Computed formation energy, density of states near the Fermi level and lattice parameter a for crystals with the Heusler structure that contain molybdenum

We calculated the formation energy, density of states near the Fermi level and lattice parameter a of 7 crystals with the Heusler structure that contain molybdenum with PBE, running the calculations in GPAW. The table gathers the results.

| crystal | formation energy (eV/atom) | DOS within 0.2 eV of the Fermi level (states/eV per atom) | a (Å) |
|---|---|---|---|
| V2WMo | -0.0879 | 0.8 | 6.1577 |
| AlNi2Mo | -0.1987 | 0.9 | 5.9080 |
| TaWMo2 | -0.1323 | 0.5 | 6.3951 |
| Ta2CoMo | -0.1415 | 0.7 | 6.3129 |
| AlFe2Mo | -0.1760 | 0.9 | 5.8540 |
| AlCo2Mo | -0.2045 | 0.8 | 5.8946 |
| AlRu2Mo | -0.2936 | 1.0 | 6.1145 |

Of all the crystals listed, V2WMo has the highest formation energy and AlRu2Mo the lowest formation energy, with -0.0879 eV/atom and -0.2936 eV/atom. A crystal with a higher density of states near the Fermi level will, more often than not, have a lower formation energy. Not every pair follows this rule. AlFe2Mo has a higher density of states near the Fermi level than AlCo2Mo (0.9 states/eV per atom against 0.8 states/eV per atom), yet its formation energy is higher: -0.1760 eV/atom against -0.2045 eV/atom.